Calculated work function, surface energy and density of states near the Fermi level for 6 films that contain platinum are tabulated here. Method: PBEsol, program: unnamed code.

| crystal | crystal structure | film | work function (eV) | surface energy (J/m²) | DOS within 0.2 eV of the Fermi level (states/eV per atom) |
|---|---|---|---|---|---|
| Pt3Ru2(10-11) | R-3m | 9.4 Å | 5.179 | 2.65 | 1.312 |
| PdPtSi2(010) | Pmc2_1 | 18.0 Å | 4.830 | 2.24 | 0.422 |
| NiPt3(001) | C2/c | 6.6 Å | 5.684 | 1.92 | 1.778 |
| NiPt3Si4(010) | P2_1/m | 7.1 Å | 4.800 | 1.78 | 0.369 |
| Al2NiPt(100) | I4/mmm | 8.3 Å | 4.779 | 1.50 | 0.367 |
| PtTeSe(010) | Cm | 5.9 Å | 5.168 | 0.86 | 0.432 |

The work function spans 4.779 eV (Al2NiPt(100)) to 5.684 eV (NiPt3(001)). Every crystal holds the same rank in density of states near the Fermi level as in work function.